Computed ionisation energy and minimum direct gap for films with (11-20) faces

For 16 films with (11-20) faces, the ionisation energy and minimum direct gap were calculated with PBE in CP2K 2026.2 and are given below. Structure relaxation was done separately, with PBEsol, before these calculations.

```
crystal            crystal structure   film  ionisation energy (eV)  minimum direct gap (eV)
Al2O3(11-20)                     R-3  9.6 Å                    7.26                     3.70
SrAs2O6(11-20)                 P-31m  4.9 Å                    6.60                     3.06
LiAlS2(11-20)                   P3m1  5.6 Å                    6.44                     2.96
AlGaO3(11-20)                    R3c  7.3 Å                    7.04                     2.26
MgSiN2(11-20)                   P3m1  9.3 Å                    4.76                     1.77
In2SbP(11-20)                   P3m1  4.4 Å                    5.21                     1.60
GaInO3(11-20)                    R3c  7.9 Å                    6.99                     1.48
InBP2(11-20)                     R3m  3.6 Å                    5.47                     1.25
Al3InN4(11-20)                  P3m1  4.8 Å                    5.27                     1.18
Hg5Te2Se2S(11-20)                R3m  6.6 Å                    5.07                     0.91
Al2SbAs(11-20)                  P3m1  6.3 Å                    5.15                     0.87
HfSiC2(11-20)                    R3m  8.2 Å                    3.77                     0.86
BaAlSiH(11-20)                  P3m1  4.3 Å                    3.71                     0.69
NbSiC2(11-20)                 P6_3mc  6.4 Å                    4.13                     0.60
SiGe2C(11-20)                   P3m1  3.5 Å                    4.91                     0.49
Cd2SnTeSe2(11-20)               P3m1  8.4 Å                    4.40                     0.39
```

- The ionisation energy follows the minimum direct gap in most cases: a larger minimum direct gap, a higher ionisation energy.
- Compare MgSiN2(11-20) and Al3InN4(11-20): minimum direct gap 1.77 eV and 1.18 eV, ionisation energy 4.76 eV and 5.27 eV. Despite the larger minimum direct gap, MgSiN2(11-20) has the lower ionisation energy.
- The largest minimum direct gap belongs to Al2O3(11-20) and the smallest minimum direct gap to Cd2SnTeSe2(11-20).
- Averaged over the 4 crystals that contain oxygen, the minimum direct gap is 2.62 eV, against 1.13 eV for the rest.